## Volume per atom and formation energy of crystals that contain carbon

For 11 crystals that contain carbon, volume per atom and formation energy were computed. The method was PBE, and the program was CP2K 2026.2. The table shows the results.

| crystal | volume per atom (Å³) | formation energy (eV/atom) |
|---|---|---|
| In2CS (R3m) | 21.745 | 0.2341 |
| Si2SnPbC2 (Cm) | 19.110 | 0.4694 |
| NbMoSiC (Pmm2) | 13.775 | −0.0850 |
| ZrSiC2 (P-4m2) | 13.452 | 0.0410 |
| TaVC (P3m1) | 12.451 | −0.5584 |
| Zr2HfCN2 (P3m1) | 12.360 | −1.5860 |
| TiTa5C2N4 (Cm) | 11.557 | −1.0082 |
| VSiC2 (P6_3mc) | 11.078 | 0.0461 |
| Ta3WC4 (C2/c) | 10.868 | −0.4958 |
| Ti2CN (C2/m) | 9.851 | −1.3885 |
| Ti3CN2 (C2/m) | 9.802 | −1.5323 |

The volume per atom is largest for In2CS (21.745 Å³) and smallest for Ti3CN2 (9.802 Å³). Sorted by formation energy, the crystals show a mostly rising volume per atom. A crystal with a higher formation energy usually has a larger volume per atom. VSiC2 and TaVC break the trend. The formation energy is higher for VSiC2 (0.0461 eV/atom) than for TaVC (−0.5584 eV/atom). The volume per atom is smaller for VSiC2 (11.078 Å³) than for TaVC (12.451 Å³). The crystals that contain titanium number 3. Their volume per atom is 10.403 Å³ on average, against 14.355 Å³ for the others.